Computed minimum direct gap and electron affinity of films that contain aluminium

Using VASP at the r2SCAN+D3(BJ) level, we obtain the minimum direct gap and electron affinity of 13 films that contain aluminium, listed in the table. We take the crystal structures as relaxed with PBE and do not relax them again.

| crystal | crystal structure | film | minimum direct gap (eV) | electron affinity (eV) |
|---|---|---|---|---|
| AlAs(10-10) | wurtzite | 10.5 Å | 2.042 | 3.7 |
| Al2AsP(11-20) | P3m1 | 7.9 Å | 2.132 | 3.8 |
| AlGa4Sb5(11-20) | R3m | 4.4 Å | 1.548 | 3.9 |
| AlIn2AsP2(11-20) | P3m1 | 8.3 Å | 1.737 | 3.9 |
| AlGaInAs3(11-20) | P3m1 | 8.3 Å | 1.529 | 3.9 |
| AlInSbP(11-20) | P3m1 | 8.5 Å | 1.505 | 3.9 |
| AlBSbAs(11-20) | R3m | 3.9 Å | 1.586 | 4.0 |
| Al2Ga3P5(11-20) | R3m | 7.8 Å | 1.916 | 4.2 |
| Al3As2P(11-20) | P3m1 | 8.0 Å | 1.725 | 4.2 |
| Al2GaAs2N(100) | Imm2 | 5.7 Å | 1.044 | 4.5 |
| AlCuS2(110) | I-42d | 5.7 Å | 1.558 | 4.5 |
| Al3AsP2(100) | I-4m2 | 9.9 Å | 1.433 | 4.6 |
| Al4SbAsP2(11-20) | R3m | 6.1 Å | 0.291 | 5.0 |

- Sorting by electron affinity, we find that the minimum direct gap mostly falls as the electron affinity rises.
- Al2Ga3P5(11-20) departs from this tendency. Its electron affinity is larger than that of AlGa4Sb5(11-20) (4.2 eV against 3.9 eV), but its minimum direct gap is larger (1.916 eV against 1.548 eV).
- A further exception appears for Al3As2P(11-20) and AlGaInAs3(11-20). Although Al3As2P(11-20) has the larger electron affinity, with 4.2 eV against 3.9 eV for AlGaInAs3(11-20), the calculation gives Al3As2P(11-20) a minimum direct gap of 1.725 eV, which is larger than the 1.529 eV of AlGaInAs3(11-20).
- Grouping the 3 crystals that contain indium gives a mean electron affinity of 3.9 eV. Outside this group the mean is 4.2 eV.